The table lists the band gaps of 9 crystals of space group R3 that contain oxygen, which we calculate with G0W0@PBE in VASP. Before these calculations, we relax the crystal structures with PBEsol. The mean atomic mass does not come from the calculations. It follows from the formula.

```
crystal,band gap (eV),mean atomic mass (u)
TiZn2SnO6,4.40,39.33
CsCdAs3O6,4.23,51.46
LiTa2AuO6,2.75,66.18
LiHfTiBiO6,3.98,53.83
ZnCdGe2O6,3.56,41.90
LiTi2BiO6,3.98,40.76
Sc3GaO6,6.50,30.06
MgCdGeSnO6,3.12,42.40
Li2NbAsO6,4.77,27.77
```

- The band gap spans from 2.75 eV for LiTa2AuO6 to 6.50 eV for Sc3GaO6.
- Crystals with a higher mean atomic mass mostly have a smaller band gap.
- A case that does not fit is the comparison of CsCdAs3O6 (mean atomic mass 51.46 u, band gap 4.23 eV) with ZnCdGe2O6 (mean atomic mass 41.90 u, band gap 3.56 eV), where the higher mean atomic mass is accompanied by a larger band gap.